## The Debye temperature, mean nearest-neighbour distance, bulk modulus and longitudinal speed of sound of crystals of space group Cmmm that contain selenium

We calculated the Debye temperature, mean nearest-neighbour distance, bulk modulus and longitudinal speed of sound of 11 crystals of space group Cmmm that contain selenium. The calculations used MACE-MPA-0 and were run in MACE.

<table>
<tr><th>crystal</th><th>elastic Debye temperature (K)</th><th>mean nearest-neighbour distance (Å)</th><th>bulk modulus (GPa)</th><th>longitudinal speed of sound (km/s)</th></tr>
<tr><td>Sn8Pb2Te8SeS</td><td>181.3</td><td>3.115</td><td>38.13</td><td>3.14</td></tr>
<tr><td>Pb6Te4SeS</td><td>164.2</td><td>3.134</td><td>38.58</td><td>2.89</td></tr>
<tr><td>HfSn3Se8</td><td>136.9</td><td>2.767</td><td>40.37</td><td>2.95</td></tr>
<tr><td>SnPb3Se4</td><td>182.0</td><td>3.077</td><td>44.43</td><td>3.13</td></tr>
<tr><td>SnPb5Se2S4</td><td>189.9</td><td>2.993</td><td>47.87</td><td>3.27</td></tr>
<tr><td>NaLiTa2Se6</td><td>239.1</td><td>2.644</td><td>62.64</td><td>4.02</td></tr>
<tr><td>Mg7ZnSe8</td><td>364.2</td><td>2.732</td><td>62.73</td><td>5.16</td></tr>
<tr><td>Mg5ZnSe6</td><td>365.0</td><td>2.733</td><td>63.12</td><td>5.15</td></tr>
<tr><td>Y4TeSeO4</td><td>258.3</td><td>2.466</td><td>71.16</td><td>4.28</td></tr>
<tr><td>Bi4TeSeO4</td><td>198.6</td><td>2.554</td><td>86.03</td><td>3.57</td></tr>
<tr><td>TaSeO</td><td>342.6</td><td>2.239</td><td>134.37</td><td>4.91</td></tr>
</table>

The mean nearest-neighbour distance is largest for Pb6Te4SeS (3.134 Å) and smallest for TaSeO (2.239 Å). As a tendency, the bulk modulus is lower in crystals whose mean nearest-neighbour distance is larger. An exception to the trend: Mg5ZnSe6 has a larger mean nearest-neighbour distance than NaLiTa2Se6 (2.733 Å against 2.644 Å), but a higher bulk modulus (63.12 GPa against 62.64 GPa).